Using Quantum ESPRESSO at the LDA level, I obtained the density of states near the Fermi level, maximum atomic spin moment and degree of spin polarisation near the Fermi level of 8 crystals that contain tantalum, as listed below. Before these calculations, I relaxed the crystal structures with PBEsol. The mean atomic mass is not a result of my calculations. It follows directly from the formula.

| crystal | structure | DOS within 0.2 eV of the Fermi level (states/eV per atom) | mean atomic mass (u) | max. spin moment of an atom (μB) | degree of spin polarisation (%) |
|---|---|---|---|---|---|
| Ba2TaFeO6 | P4/mmm | 0.244 | 60.74 | 3.063 | 48.64 |
| Ba2TaRuO6 | P4/mmm | 0.402 | 65.27 | 0.325 | 8.58 |
| TaCo7 | P4/mmm | 1.049 | 74.19 | 1.843 | 62.98 |
| TaFePb2O6 | P4/mmm | 0.308 | 74.72 | 2.847 | 50.63 |
| Ta2CrN3 | P-62m | 0.357 | 75.99 | 1.307 | 64.56 |
| TaCr2AlSe6 | R3 | 0.374 | 78.58 | 2.521 | 7.56 |
| TaMnH | Amm2 | 0.545 | 78.97 | 1.157 | 11.44 |
| Ta4Co4NiRu | P4/mmm | 1.215 | 111.93 | 0.446 | 0.49 |

Crystals with a higher density of states near the Fermi level mostly have a smaller maximum atomic spin moment. I note an exception in TaCo7 and Ba2TaRuO6: TaCo7 has the higher density of states near the Fermi level (1.049 states/eV per atom, against 0.402 states/eV per atom for Ba2TaRuO6), while its maximum atomic spin moment of 1.843 μB is larger than the 0.325 μB of Ba2TaRuO6. The maximum atomic spin moment is largest for Ba2TaFeO6, with 3.063 μB, and smallest for Ba2TaRuO6, with 0.325 μB.